Crystals that contain gallium: elastic constant C13 and bulk modulus

For 7 crystals that contain gallium, elastic constant C13 and bulk modulus were calculated with PBEsol in the unnamed code and are tabulated below. Unlike the other columns, the mean atomic mass is fixed by the formula alone.

```json
[
  {"crystal": "Ga2CO (R3m)", "mean atomic mass (u)": 42, "C13 (GPa)": 70, "bulk modulus (GPa)": 143.56},
  {"crystal": "GaIr3Ge2 (P6/mmm)", "mean atomic mass (u)": 132, "C13 (GPa)": 133, "bulk modulus (GPa)": 200.33},
  {"crystal": "GaInN2 (P4/mmm)", "mean atomic mass (u)": 53, "C13 (GPa)": 140, "bulk modulus (GPa)": 193.14},
  {"crystal": "Ga2GeTe (I-42d)", "mean atomic mass (u)": 85, "C13 (GPa)": 37, "bulk modulus (GPa)": 51.54},
  {"crystal": "MgGa3Ni4 (R-3m)", "mean atomic mass (u)": 59, "C13 (GPa)": 88, "bulk modulus (GPa)": 150.26},
  {"crystal": "AlGaS5 (I-4)", "mean atomic mass (u)": 37, "C13 (GPa)": 15, "bulk modulus (GPa)": 30.33},
  {"crystal": "Al2Ga3SbP4 (R3m)", "mean atomic mass (u)": 51, "C13 (GPa)": 40, "bulk modulus (GPa)": 74.26}
]
```

Where the bulk modulus is higher, the elastic constant C13 is usually higher too. Counter to this, the elastic constant C13 of GaIr3Ge2 (133 GPa) is lower than that of GaInN2 (140 GPa), although GaIr3Ge2 has the higher bulk modulus (200.33 GPa against 193.14 GPa). The elastic constant C13 ranges from 15 GPa for AlGaS5 to 140 GPa for GaInN2.